For 7 point defects in crystals that contain sulfur, the distance to the site's neighbours and maximum gap near the Fermi level were calculated with r2SCAN in VASP 6.6.1. The results follow.

| crystal | crystal structure | defect | mean distance to neighbours (Å) | max. gap near the Fermi level (eV) |
|---|---|---|---|---|
| Cd5Te2SeS2 | R3m | Br-doped, cell of 30 atoms | 2.9253 | 0.2 |
| Cd5Te4S | R3m | Li-doped, cell of 30 atoms | 2.6388 | 0.8 |
| Al2Hg3S6 | R3 | Sn-doped, cell of 33 atoms | 2.6174 | 0.7 |
| SnSeS | C2 | Ti-doped, cell of 24 atoms | 2.5724 | 0.6 |
| TaCu3S4 | P-43m | 6.25% As | 2.4405 | 1.9 |
| AlS | – | Ge-doped, sheet, cell of 36 atoms | 2.3831 | 2.3 |
| CuCSN | P6_3mc | Si-doped, cell of 32 atoms | 1.6401 | 1.5 |

Of all entries, Ge-doped AlS has the largest maximum gap near the Fermi level, at 2.3 eV. Br-doped Cd5Te2SeS2 has the smallest, at 0.2 eV. Where the maximum gap near the Fermi level is larger, the distance to the site's neighbours is mostly smaller. Li-doped Cd5Te4S and Ti-doped SnSeS depart from this. Li-doped Cd5Te4S has the larger maximum gap near the Fermi level (0.8 eV against 0.6 eV), yet its distance to the site's neighbours is larger (2.6388 Å against 2.5724 Å).